**Crystals of three elements: density of states near the Fermi level and Fermi velocity**

This table lists the density of states near the Fermi level and Fermi velocity of 11 crystals of three elements. The values were calculated with PBE+SOC in VASP 6.6.1. A relaxation with PBEsol was done first. The calculations here use the resulting structures.

| crystal | structure | DOS within 0.2 eV of the Fermi level (states/eV per atom) | mean Fermi velocity (×10⁵ m/s) |
|---|---|---|---|
| Ti2AuPd | Pmm2 | 1.143 | 2.6 |
| SrPtSb | P-6m2 | 0.493 | 6.0 |
| InAuPd | half-Heusler | 0.442 | 9.4 |
| InCuAu | half-Heusler | 0.392 | 10.7 |
| InAgAu | half-Heusler | 0.386 | 11.1 |
| GeSn2C | Pmm2 | 0.299 | 7.4 |
| GePb2C | R3m | 0.251 | 5.0 |
| BSbN2 | P3m1 | 0.234 | 4.4 |
| Si2GeC | R3m | 0.231 | 8.0 |
| GeSn2C | R3m | 0.191 | 4.1 |
| WSiGe | I4mm | 0.156 | 4.8 |

- The table spans values of the Fermi velocity from 2.6 ×10⁵ m/s to 11.1 ×10⁵ m/s. The top value is found for InAgAu. The bottom value is found for Ti2AuPd.
- I could not find a clear trend between the Fermi velocity and the density of states near the Fermi level in this table.
- I split the table into two groups. The 3 crystals that contain indium have a mean Fermi velocity of 10.4 ×10⁵ m/s. For the rest, the mean is 5.3 ×10⁵ m/s.